Crystals that contain arsenic: calculated mean nearest-neighbour distance, formation energy and density

The mean nearest-neighbour distance, formation energy and density shown here for 11 crystals that contain arsenic were obtained by calculation, with SevenNet-l3i5+D3(BJ) as the method and SevenNet 0.13.0 as the program. The mean atomic mass in the table is taken from the formula rather than from the calculations.

| crystal | structure | mean nearest-neighbour distance (Å) | formation energy (eV/atom) | mean atomic mass (u) | density (g/cm³) |
|---|---|---|---|---|---|
| Rb2KAsF6 | Fm-3m | 2.3458 | -2.6409 | 39.89 | 3.444 |
| Al4GaAs4P | I-4 | 2.4073 | -0.4489 | 50.83 | 3.801 |
| Al4SbAs3 | Cm | 2.4922 | -0.3183 | 56.81 | 3.838 |
| GaInAsP | Pmn2_1 | 2.4304 | -0.2686 | 72.61 | 4.982 |
| Al2GaInSbAs3 | Cm | 2.5130 | -0.2376 | 73.13 | 4.682 |
| AlGa2InSbAs3 | Cm | 2.5128 | -0.2163 | 78.47 | 5.031 |
| Ga2InAs3 | P6_3mc | 2.5021 | -0.2354 | 79.84 | 5.343 |
| AlIn4As4P | Cm | 2.5458 | -0.2357 | 81.69 | 5.082 |
| Ga3In2SbAs4 | R3m | 2.5375 | -0.1749 | 86.03 | 5.422 |
| SbAsTe2S | C2/m | 2.6513 | -0.1363 | 96.79 | 6.055 |
| Cd2AsI | R3m | 2.6685 | -0.2917 | 106.66 | 5.438 |

On the whole, crystals with a higher formation energy also have a higher density, though the pattern is not without exceptions. One exception is AlGa2InSbAs3 compared with Cd2AsI. Although the formation energy of AlGa2InSbAs3 is higher, at -0.2163 eV/atom against -0.2917 eV/atom, its density of 5.031 g/cm³ is lower than the 5.438 g/cm³ of Cd2AsI.